**Calculated mean nearest-neighbour distance and Young's modulus for crystals of space group Pmm2**

For 8 crystals of space group Pmm2 the table gives mean nearest-neighbour distance and Young's modulus. The numbers were calculated with PET-OMAD-S, run in UPET.

\begin{tabular}{lrr}
\hline
crystal & mean nearest-neighbour distance (Å) & Young's modulus (GPa) \\
\hline
Ti2TaAl5 & 2.7297 & 181.5 \\
ZrTa3Si4 & 2.6394 & 177.2 \\
GaCu6Ge & 2.5552 & 124.5 \\
Al2CdAg5 & 2.8097 & 95.7 \\
Al2In2SbAs2N & 2.3222 & 81.3 \\
LaAuBiSb & 3.0789 & 69.6 \\
GaSb3As3P & 2.5837 & 67.6 \\
Zn3Ag3Sn2 & 2.7464 & 37.9 \\
\hline
\end{tabular}

In this table, mean nearest-neighbour distance and Young's modulus show no clear relation. Ti2TaAl5 has the highest Young's modulus in the table, 181.5 GPa, while Zn3Ag3Sn2 has the lowest, 37.9 GPa.

With mean nearest-neighbour distance values of 2.7297 Å and 2.7464 Å, Ti2TaAl5 and Zn3Ag3Sn2 are close. Their Young's moduli, 181.5 GPa and 37.9 GPa, are far apart. Split the table: the 3 crystals that contain antimony average 72.8 GPa in Young's modulus, the remaining ones 123.4 GPa.